Below are the defect formation energy, outward shift of the neighbours, density of states near the Fermi level and maximum shift of a host atom of 11 point defects in crystals that contain copper. The calculations used PBEsol as implemented in VASP.

<table>
<tr><th>crystal</th><th>crystal structure</th><th>defect</th><th>defect formation energy (eV)</th><th>mean outward shift of neighbours (Å)</th><th>DOS within 0.4 eV of the Fermi level (states/eV per atom)</th><th>max. shift of a host atom (Å)</th></tr>
<tr><td>Ba2LaTlCu2O7</td><td>Pmm2</td><td>O vacancy (site 4 of 4), cell of 25 atoms</td><td>2.4</td><td>0.1</td><td>0.21</td><td>0.647</td></tr>
<tr><td>CaCuP</td><td>P6_3/mmc</td><td>Cu-on-P antisite, cell of 24 atoms</td><td>3.2</td><td>0.1</td><td>0.24</td><td>0.105</td></tr>
<tr><td>MgCu</td><td>P4mm</td><td>Mg-on-Cu antisite (13-fold site), cell of 24 atoms</td><td>0.3</td><td>0.1</td><td>0.31</td><td>0.133</td></tr>
<tr><td>Al4CuAu</td><td>I422</td><td>Al-on-Cu antisite, cell of 24 atoms</td><td>0.5</td><td>0.1</td><td>0.30</td><td>0.113</td></tr>
<tr><td>Cu3Au</td><td>Cu3Au type</td><td>Au-on-Cu antisite, cell of 32 atoms</td><td>0.4</td><td>0.1</td><td>0.29</td><td>0.077</td></tr>
<tr><td>Ti2AlCu</td><td>P4/mmm</td><td>Ti-on-Al antisite, cell of 32 atoms</td><td>1.2</td><td>0.0</td><td>1.12</td><td>0.071</td></tr>
<tr><td>Cu6SeS5</td><td>P3m1</td><td>Cu vacancy (site 1 of 6), cell of 35 atoms</td><td>0.8</td><td>0.0</td><td>0.36</td><td>0.229</td></tr>
<tr><td>CoNiCu4</td><td>R-3m</td><td>Co-on-Ni antisite, cell of 24 atoms</td><td>0.7</td><td>0.0</td><td>1.12</td><td>0.004</td></tr>
<tr><td>AlNiCu</td><td>I4mm</td><td>Cu vacancy, cell of 26 atoms</td><td>0.8</td><td>0.0</td><td>0.47</td><td>0.655</td></tr>
<tr><td>Al3Ni2Cu</td><td>Cmmm</td><td>Cu vacancy, cell of 23 atoms</td><td>0.4</td><td>0.0</td><td>0.32</td><td>0.111</td></tr>
<tr><td>Ti2CuW2</td><td>Cm</td><td>W vacancy (site 2 of 2), cell of 24 atoms</td><td>2.1</td><td>0.0</td><td>1.05</td><td>0.194</td></tr>
</table>

The density of states near the Fermi level does not follow the maximum shift of a host atom in any clear way here. The maximum shift of a host atom is largest for the Cu vacancy in AlNiCu, at 0.655 Å, and smallest for the Co-on-Ni antisite in CoNiCu4, at 0.004 Å.